**Elastic constant C11 and elastic constant C12 across crystals of space group P-4m2**

Below are 10 crystals of space group P-4m2. For each one, the table gives elastic constant C11 and elastic constant C12. The values come from PET-OMat-S calculations in UPET.

```
crystal     C11 (GPa)  C12 (GPa)
NaCdCuTe2          58         20
Ti3VO8            234        223
Zr2HfNbO8         345        207
Si14GeC           182         31
MnAl2FeSn2        145         56
V3Ga2Fe3N2        304         88
MnFeNi4Pd2        219        138
GaBP2             215         39
Ga2PN             229         23
Si7C              187         45
```

The elastic constant C12 ranges from 20 GPa for NaCdCuTe2 to 223 GPa for Ti3VO8. Compare elastic constant C11 and elastic constant C12. In most cases, the crystal with the higher elastic constant C11 also has the higher elastic constant C12.

The tendency does not hold for Ga2PN and MnAl2FeSn2. The elastic constant C11 is 229 GPa for Ga2PN and 145 GPa for MnAl2FeSn2. The elastic constant C12 is 23 GPa for Ga2PN and 56 GPa for MnAl2FeSn2, so lower for Ga2PN. The elastic constant C11 of MnFeNi4Pd2 is 219 GPa. For GaBP2, it is 215 GPa, nearly the same. But the elastic constant C12 values are 138 GPa and 39 GPa.